What follows is a table of band gaps for 15 crystals of space group Amm2, computed with LDA in Quantum ESPRESSO. Structures came from an earlier relaxation with rev-vdW-DF2. Keep in mind that the mean atomic mass is simply worked out from the formula.

| crystal | mean atomic mass (u) | band gap (eV) |
|---|---|---|
| Al2BN3 | 17.8 | 2.60 |
| AlGa3B2N6 | 28.5 | 2.05 |
| HgSbI2N | 118.0 | 1.16 |
| CrWO6 | 41.5 | 0.98 |
| BSbN2 | 40.1 | 0.97 |
| Pb2SeS | 131.4 | 0.63 |
| SnPbSeS | 109.2 | 0.58 |
| InBN2 | 38.4 | 0.53 |
| CrTeO6 | 34.4 | 0.00 |
| CoCuO4 | 31.1 | 0.00 |
| AlB2As3N6 | 29.8 | 0.00 |
| Al3B3SbN5 | 25.4 | 0.00 |
| Cu2ICl | 72.4 | 0.00 |
| W3Se4O5 | 78.9 | 0.00 |
| ReMoO6 | 47.3 | 0.00 |

Comparing mean atomic mass with band gap across the table, I don't see a clear pattern.

Keep in mind that LDA tends to give band gaps smaller than the measured values.